### Crystals that contain lithium: band gap on the k-point mesh and formation energy

The following table collects the calculated band gap on the k-point mesh and formation energy of 11 crystals that contain lithium. The calculations were carried out in VASP 6.6.1 at the PBE+U level. Zero stands for any gap under 0.1 eV.

```
crystal       structure  gap on the k-point mesh (eV)  formation energy (eV/atom)
Li3EuAl8           Cmmm                           0.0                      -0.104
Li3ZnNi4O8         R-3m                           0.0                      -1.492
Li5Ni5Sn2O12         C2                           0.2                      -1.770
LiMn8O16             P1                           0.4                      -1.860
LiNi2O2F         P4/nmm                           3.5                      -1.863
Sr2LiFe3O6         Fmmm                           0.0                      -2.015
LiGa3Fe2O8         Pmna                           2.1                      -2.094
LiNi2F6          P4_2nm                           1.8                      -2.359
LiFeRhF6         P4_2nm                           1.8                      -2.438
LiLuCr2O6        Pmn2_1                           0.6                      -2.571
LiMnGaF6           P321                           3.7                      -3.039
```

Crystals with a higher formation energy tend to have a smaller band gap on the k-point mesh. The tendency does not hold for LiNi2O2F and LiLuCr2O6. With a formation energy of -1.863 eV/atom, LiNi2O2F exceeds LiLuCr2O6 (-2.571 eV/atom), but the band gap on the k-point mesh of LiNi2O2F, 3.5 eV, is larger than that of LiLuCr2O6, 0.6 eV. For LiMn8O16 and LiNi2O2F, nearly equal values of formation energy (-1.860 eV/atom, -1.863 eV/atom) are accompanied by clearly different values of band gap on the k-point mesh (0.4 eV, 3.5 eV). With respect to the formation energy, the extremes are Li3EuAl8 at -0.104 eV/atom and LiMnGaF6 at -3.039 eV/atom. The 4 crystals that contain fluorine have a mean formation energy of -2.425 eV/atom. For the remaining crystals the mean is -1.701 eV/atom.